Computed values for crystals of space group C2 that contain oxygen: band gap and formation energy

Each row of the table is one of 6 crystals of space group C2 that contain oxygen. The band gap and formation energy are given for each. The calculations used PBE and were run in VASP 6.6.1.

```
crystal     band gap (eV)  formation energy (eV/atom)
Si2CO6               6.10                     -2.1245
Ta5O12               0.00                     -2.6681
V5O12                0.00                     -2.2939
ZrSiGe2O8            4.33                     -2.2916
Nb5O12               0.00                     -2.5836
Si4Ge3CO16           4.28                     -2.0952
```

A rough rule holds in this set. A higher formation energy tends to come with a larger band gap. Treat it as a tendency only. Not every pair follows the trend. For Si4Ge3CO16 the formation energy is -2.0952 eV/atom and the band gap is 4.28 eV. For Si2CO6 they are -2.1245 eV/atom and 6.10 eV. So Si4Ge3CO16 has the higher formation energy, but its band gap is smaller. Look at one pair: V5O12 and ZrSiGe2O8. The formation energy hardly differs (-2.2939 eV/atom, -2.2916 eV/atom). The band gap differs a good deal (0.00 eV, 4.33 eV).